## Density and mean nearest-neighbour distance of crystals of space group P-6m2 that contain phosphorus

This table gives calculated values of the density and mean nearest-neighbour distance for 9 crystals of space group P-6m2 that contain phosphorus, obtained with PBE+D3(BJ) in VASP. The mean atomic masses are determined by the formulas, not by the calculations.

```
crystal    density (g/cm³)  mean nearest-neighbour distance (Å)  mean atomic mass (u)
NbSbP2I2              6.27                                 2.75                  88.4
ScIn2BiP2             5.12                                 2.71                  90.9
VInP2I2               5.30                                 2.67                  80.3
Cu2PBr                4.95                                 2.30                  59.5
CdGeAs4P2             6.06                                 2.60                  68.3
NbWP2Cl2              6.57                                 2.55                  68.3
AlB2P3                2.55                                 2.00                  23.6
Al2SbP                3.56                                 2.47                  51.7
ScAl2AsP2             2.69                                 2.43                  39.3
```

The density is highest for NbWP2Cl2 (6.57 g/cm³) and lowest for AlB2P3 (2.55 g/cm³). In most of the table, where the mean atomic mass is higher, the density is higher as well. Compare ScIn2BiP2 (mean atomic mass 90.9 u, density 5.12 g/cm³) with NbWP2Cl2 (mean atomic mass 68.3 u, density 6.57 g/cm³). The mean atomic mass is higher for ScIn2BiP2, but the density is lower, contrary to the tendency. Although its atoms are heavier on average, ScIn2BiP2 is the less dense of the two. Its atoms take up more room, 29.5 Å³ compared with 17.2 Å³ for NbWP2Cl2. Since density is mean atomic mass over volume per atom, this difference in volume decides the result. Among the 3 crystals that contain aluminium, the density averages 2.93 g/cm³, and among the others it averages 5.71 g/cm³.